# Calculated ionisation energy, band gap and electron affinity for films with (001) faces

The table lists ionisation energy, band gap and electron affinity for 9 films with (001) faces. All values were calculated with PBE in Quantum ESPRESSO. Before these calculations, the crystal structures had been relaxed with another method, PBEsol.

| crystal | crystal structure | film | ionisation energy (eV) | band gap (eV) | electron affinity (eV) |
|---|---|---|---|---|---|
| MgO(001) | rock salt | 16.8 Å | 5.23 | 3.735 | 1.492 |
| TaNO(001) | P2_1/c | 10.2 Å | 6.90 | 1.850 | 5.052 |
| SiGeO4(001) | P-42_1m | 11.2 Å | 6.40 | 1.010 | 5.392 |
| SnO2(001) | – | 8 Å, O at the surface | 7.23 | 0.762 | 6.472 |
| GeO2(001) | rutile | 4.3 Å | 6.84 | 0.600 | 6.239 |
| CsCl(001) | rock salt | 13.8 Å | 5.79 | 4.748 | 1.046 |
| NaCl(001) | rock salt | 5.6 Å | 6.83 | 5.106 | 1.719 |
| Ge(001) | diamond | 7.1 Å, H-capped | 4.94 | 1.489 | 3.453 |
| BaH2(001) | Pnma | 11.6 Å | 3.68 | 2.584 | 1.092 |

- Band gap spans from 0.600 eV for GeO2(001) to 5.106 eV for NaCl(001). So NaCl(001) has the largest band gap and GeO2(001) the smallest band gap.
- As a rule, a larger band gap goes with a smaller electron affinity. Some crystals may not follow it.
- One exception is NaCl(001) compared with BaH2(001). The band gap of NaCl(001) is larger (5.106 eV against 2.584 eV). Its electron affinity, 1.719 eV, is still larger than the 1.092 eV of BaH2(001).